The table lists 7 crystals of space group P4/mmm together with their volume per atom, maximum zone-centre phonon frequency without LO shift, elastic constant C33 and shear modulus. All values were calculated with MACE-MPA-0 in MACE 0.3.16.

```
crystal	volume per atom (Å³)	max. phonon at Γ, no LO shift (cm⁻¹)	C33 (GPa)	shear modulus (GPa)
Rb2TaNbO6	13.655	766	345	112.8
Al4CoRh	15.746	362	308	67.8
ScRuBi2O6	13.148	727	263	55.2
Al2Ni3Cu	11.798	319	205	55.2
CoRuSi4	13.941	343	195	35.4
Sc2AlCo	17.181	259	119	48.2
SiSnSb2	24.147	103	58	8.2
```

For most crystals here, the shear modulus and the elastic constant C33 change in the same direction. A higher shear modulus usually comes with a higher elastic constant C33. Sc2AlCo and CoRuSi4 go against this tendency. Sc2AlCo has the higher shear modulus of the two (48.2 GPa and 35.4 GPa), but its elastic constant C33 of 119 GPa is lower than that of CoRuSi4, which is 195 GPa. Of all the crystals here, Rb2TaNbO6 has the highest shear modulus, with 112.8 GPa. The lowest shear modulus is found for SiSnSb2, with 8.2 GPa.